**Films with (101) faces: mean nearest-neighbour distance and surface energy**

For 10 films with (101) faces, the mean nearest-neighbour distance and surface energy below were calculated with PET-OMat-S using UPET.

| crystal | crystal structure | film | mean nearest-neighbour distance (Å) | surface energy (J/m²) |
|---|---|---|---|---|
| Co2B(101) | I4/mcm | 6.5 Å | 2.037 | 2.666 |
| LaCo2P2(101) | I4/mmm | 3.5 Å | 2.306 | 1.253 |
| CoNiSi4(101) | P4/mmm | 12.4 Å | 2.306 | 1.306 |
| LiCuS(101) | P4_2/mmc | 9.5 Å | 2.348 | 0.271 |
| Al2Cu(101) | I4/mcm | 7.6 Å | 2.506 | 1.058 |
| WSi2(101) | I4/mmm | 12.0 Å | 2.582 | 2.101 |
| FeSn2(101) | I4/mcm | 6.1 Å | 2.625 | 0.740 |
| VSb2(101) | I4/mcm | 6.3 Å | 2.688 | 0.712 |
| La2InCu2(101) | P4/mbm | 5.3 Å | 2.741 | 0.863 |
| AlIn(101) | P4/mmm | 10.3 Å | 2.957 | 0.265 |

The surface energy is highest for Co2B(101) and lowest for AlIn(101), at 2.666 J/m² and 0.265 J/m². Mean nearest-neighbour distance and surface energy tend to run opposite ways: a larger mean nearest-neighbour distance mostly means a lower surface energy. The tendency fails for La2InCu2(101) compared with LiCuS(101): mean nearest-neighbour distance 2.741 Å against 2.348 Å, yet surface energy 0.863 J/m² against 0.271 J/m², so its surface energy is higher despite its larger mean nearest-neighbour distance. The surface energy averages 1.742 J/m² among the 3 crystals that contain cobalt and 0.859 J/m² among the others.